**Calculated minimum direct gaps for a set of crystals that contain bromine**

The table below lists the minimum direct gaps of 13 crystals that contain bromine, calculated with LDA (VWN) in FLEUR. The atomic positions and cell shapes had already been relaxed with r2SCAN+D3(BJ), not with the method used for these calculations. The mean atomic mass column needs no calculation, since it is fixed by the formula of each crystal.

| crystal | structure | minimum direct gap (eV) | mean atomic mass (u) |
|---|---|---|---|
| K2CdH2Br2 | P4/mmm | 2.34 | 50 |
| BiTeBr | Pnma | 1.14 | 139 |
| BiBr3 | P6_322 | 2.11 | 112 |
| K2CdBr2F2 | P4/mmm | 3.17 | 55 |
| SnBr4 | P-43m | 1.73 | 88 |
| BeBr2 | Ibam | 5.11 | 56 |
| K2CaH2Br2 | P4/mmm | 3.22 | 40 |
| Ag2IBr | P6_3mc | 0.88 | 106 |
| TeBr2 | rutile | 0.61 | 96 |
| PbBr4 | P-43m | 0.35 | 105 |
| BiBrO | P4/nmm | 2.23 | 102 |
| MoTe4Br | P-1 | 0.76 | 114 |
| Cd3Br4Cl2 | P-1 | 2.81 | 81 |

On the whole, the higher the mean atomic mass, the smaller the minimum direct gap. The rule does not hold for every pair. Although BiTeBr has the higher mean atomic mass (139 u, compared with 105 u for PbBr4), its minimum direct gap of 1.14 eV is larger than the 0.35 eV of PbBr4.